**Mean nearest-neighbour distance, shear modulus and transverse speed of sound of crystals of three elements**

The following mean nearest-neighbour distance, shear modulus and transverse speed of sound values were obtained from MACE 0.3.16 calculations with MACE-MPA-0. The set comprised 12 crystals of three elements. The mean atomic mass was not a result of the calculations. It followed from the chemical formula.

| crystal | mean nearest-neighbour distance (Å) | mean atomic mass (u) | shear modulus (GPa) | transverse speed of sound (km/s) |
|---|---|---|---|---|
| CdCoTe2 (P-4m2) | 2.630 | 106.6 | 12.98 | 1.493 |
| TiNiS2 (Imm2) | 2.307 | 42.7 | 36.63 | 2.771 |
| MgTiO3 (cubic perovskite) | 2.083 | 24.0 | 74.02 | 4.596 |
| MnCd3Se4 (Pmm2) | 2.631 | 88.5 | 12.97 | 1.606 |
| MnBC (P-6m2) | 1.870 | 25.9 | 119.83 | 4.748 |
| ScPbO3 (cubic perovskite) | 2.239 | 60.0 | 43.94 | 2.498 |
| NbAlO4 (Cmmm) | 1.958 | 30.6 | 99.05 | 4.563 |
| TiRu2W (P4/mmm) | 2.637 | 108.5 | 122.39 | 3.141 |
| MgScAu6 (P-6m2) | 2.934 | 156.4 | 30.06 | 1.451 |
| TiNb2Mo5 (Cm) | 2.734 | 89.2 | 80.14 | 2.972 |
| Fe2CoCu (Cmmm) | 2.525 | 58.5 | 62.19 | 2.735 |
| V2NiS4 (C2/m) | 2.324 | 41.3 | 46.99 | 3.190 |

A higher transverse speed of sound mostly went together with a higher shear modulus. The trend did not hold for MgTiO3 compared with TiRu2W. Although MgTiO3 had the higher transverse speed of sound (4.596 km/s versus 3.141 km/s), its shear modulus (74.02 GPa) was lower than that of TiRu2W (122.39 GPa). The mean transverse speed of sound was 3.886 km/s among the 3 crystals that contain oxygen and 2.679 km/s among the rest.